Distance to the site's neighbours and change in volume per atom of point defects in crystals that contain molybdenum

This table gives calculated values of distance to the site's neighbours and change in volume per atom for 14 point defects in crystals that contain molybdenum. The calculations were done with r2SCAN+D3(BJ) in VASP.

| crystal | crystal structure | defect | mean distance to neighbours (Å) | change in volume (%) |
|---|---|---|---|---|
| MoSeS | P-6m2 | P-doped, cell of 24 atoms | 2.38 | -1.222 |
| Mo4TeSe4S3 | Pm | As-doped, cell of 24 atoms | 2.52 | -0.981 |
| W2Mo2SeS7 | P3m1 | 14.3% P | 2.41 | -0.603 |
| W2Mo2TeS7 | P3m1 | P-doped, cell of 36 atoms | 2.41 | -0.567 |
| Ta2Mo2Se7S | P3m1 | 4.76% As | 2.52 | -0.246 |
| MoSe2 | P6_3/mmc | Br-doped, cell of 24 atoms | 2.64 | 0.134 |
| NbMoSe2S2 | P-6m2 | W-doped, cell of 24 atoms | 2.53 | 0.143 |
| W3MoS8 | P-6m2 | 16.7% Ta | 2.44 | 0.870 |
| NbWMo2Se8 | Pmm2 | Sb-doped, cell of 24 atoms | 2.83 | 1.112 |
| WMoSe2S2 | P3m1 | 12.5% Sb | 2.77 | 1.294 |
| MoS2 | R3m | In-doped, cell of 36 atoms | 2.58 | 2.160 |
| WMoS4 | P-6m2 | Sc-doped, cell of 24 atoms | 2.49 | 2.287 |
| ReWMo2S8 | Pmm2 | In-doped, cell of 24 atoms | 2.53 | 2.759 |
| MoTeS | Cm | 12.5% Bi | 2.92 | 4.051 |

Broadly speaking, where the distance to the site's neighbours is larger, the change in volume per atom is larger as well. Not every pair follows this. The change in volume per atom of Br-doped MoSe2 (0.134 %) is smaller than that of Sc-doped WMoS4 (2.287 %), even though Br-doped MoSe2 has a larger distance to the site's neighbours, 2.64 Å against 2.49 Å. Sb-doped NbWMo2Se8 and In-doped ReWMo2S8 form another exception: Sb-doped NbWMo2Se8 has the larger distance to the site's neighbours (2.83 Å against 2.53 Å), yet its change in volume per atom of 1.112 % is smaller than that of In-doped ReWMo2S8, which is 2.759 %. The distance to the site's neighbours ranges from 2.38 Å for P-doped MoSeS up to 2.92 Å for MoTeS with 12.5% Bi.